This table collects calculated density of states near the Fermi level, work function, mean nearest-neighbour distance and net spin moment per atom for 11 films that contain palladium. The calculations were carried out in the unnamed plane-wave code with PBE.

```
crystal         crystal structure                     film  DOS within 0.2 eV of the Fermi level (states/eV per atom)  work function (eV)  mean nearest-neighbour distance (Å)  net moment per atom (μB)
Pd5Ru(10-10)                    –  14 Å, Ru at the surface                                                       1.87                4.84                                2.714                      0.55
Ni2Pd(11-20)                P-3m1                    5.3 Å                                                       1.86                4.61                                2.437                      0.62
NiPd(10-11)                  R-3m                    7.0 Å                                                       1.70                4.93                                2.498                      0.54
CoNi2Pd(010)                 C2/m                    5.2 Å                                                       1.45                4.48                                2.421                      0.93
Co2PdPt(110)                 Pmmm                    4.4 Å                                                       1.33                5.11                                2.522                      1.20
CoPd(100)                    C2/m                   17.4 Å                                                       1.22                4.88                                2.515                      1.12
Fe3CoNiPd(010)               Amm2                    7.4 Å                                                       1.06                4.56                                2.482                      1.88
FeCoPd2(110)                 Pmmm                    6.6 Å                                                       0.99                4.84                                2.596                      1.44
FePd3(110)                   Pmmm                    6.7 Å                                                       0.99                4.97                                2.659                      1.05
MnCo2Pd(110)                 P4mm                    5.8 Å                                                       0.97                4.55                                2.461                      1.99
Fe2CoPd(110)               P4/mmm                    3.9 Å                                                       0.86                4.64                                2.410                      2.04
```

On the whole, crystals with a larger mean nearest-neighbour distance also have a larger work function, although the pattern is not perfect. One exception concerns Pd5Ru(10-10) and Co2PdPt(110). The mean nearest-neighbour distance is larger for Pd5Ru(10-10) (2.714 Å) than for Co2PdPt(110) (2.522 Å), while the work function of Pd5Ru(10-10), at 4.84 eV, is smaller than that of Co2PdPt(110), at 5.11 eV. The mean nearest-neighbour distance is largest for Pd5Ru(10-10), at 2.714 Å, and smallest for Fe2CoPd(110), at 2.410 Å.